Calculations with r2SCAN+rVV10 in the unnamed plane-wave code provide the change in volume per atom and distance to the site's neighbours of the 8 point defects in crystals that contain tungsten gathered in the table below.

| crystal | crystal structure | defect | change in volume (%) | mean distance to neighbours (Å) |
|---|---|---|---|---|
| W2C | P-31m | Ti-doped, cell of 27 atoms | -0.086 | 2.105 |
| W4Te7Se | Cm | As-doped, cell of 24 atoms | -1.668 | 2.540 |
| WSi2 | P6_222 | Pt-doped, cell of 27 atoms | 1.691 | 2.634 |
| NbWSe4 | P-6m2 | 25% P | -2.528 | 2.402 |
| WMoTeSe3 | Cm | Sb-doped, cell of 24 atoms | 0.842 | 2.750 |
| W4SeS7 | P3m1 | P-doped, cell of 48 atoms | -0.638 | 2.405 |
| WMo2Te4Se2 | P-6m2 | Sb-doped, cell of 36 atoms | 3.094 | 2.717 |
| NbWS4 | P-6m2 | Bi-doped, cell of 24 atoms | 4.091 | 2.660 |

Of the crystals listed, Sb-doped WMoTeSe3 has the largest distance to the site's neighbours, 2.750 Å, and Ti-doped W2C the smallest, at 2.105 Å. Comparing the change in volume per atom with the distance to the site's neighbours, one finds that the two mostly rise together, a larger change in volume per atom going with a larger distance to the site's neighbours in most of the table. The tendency does not hold everywhere. Compared with As-doped W4Te7Se, Ti-doped W2C has the larger change in volume per atom (-0.086 % against -1.668 %) but a distance to the site's neighbours that is smaller, 2.105 Å against 2.540 Å.